This entry collects density and mean nearest-neighbour distance of 19 crystals that contain aluminium. We calculated everything with PET-OMat-S+D3(BJ), using UPET 0.3.1. Mean atomic mass is worked out from the formula, not computed in the runs.

```
crystal,structure,mean atomic mass (u),density (g/cm³),mean nearest-neighbour distance (Å)
AlAgS2,R-3m,50,4.3,2.3607
GaAlN2,R3m,31,4.7,1.9046
Ga3AlN4,Cm,37,5.4,1.9244
ScAlN2,Cm,25,4.2,2.0772
Sc6AlInN8,Pm,33,4.9,2.1947
LuScAlN3,Imm2,48,7.3,2.1427
AlGaInB3P3N3,P3,32,4.3,1.7870
Al2GaSe2S,Cm,52,3.7,2.3988
AlAgS2,I-42d,50,4.0,2.3241
AlGa2In2P5,I-4m2,55,4.1,2.4052
Sc3AlIn2N6,P2/m,40,5.9,2.1971
Al3InAs4,Amm2,62,4.3,2.4739
Al2In2Se3S,P3m1,69,4.5,2.5277
AlIn3SbAsP2,Pm,79,4.8,2.5311
Sc9AlIn2N12,C2/m,35,5.1,2.2006
Al3SbAs2,I-4m2,59,3.9,2.5036
Al6Ga2P7N,Cm,33,2.9,2.2165
Sc2AlN3,I4/mmm,26,4.2,2.0859
AlGaIn4Se3S3,Cm,74,5.2,2.5412
```

LuScAlN3 comes out with the highest density, 7.3 g/cm³. The lowest density belongs to Al6Ga2P7N, at 2.9 g/cm³. Sorting by density leaves the mean nearest-neighbour distance column without any clear trend.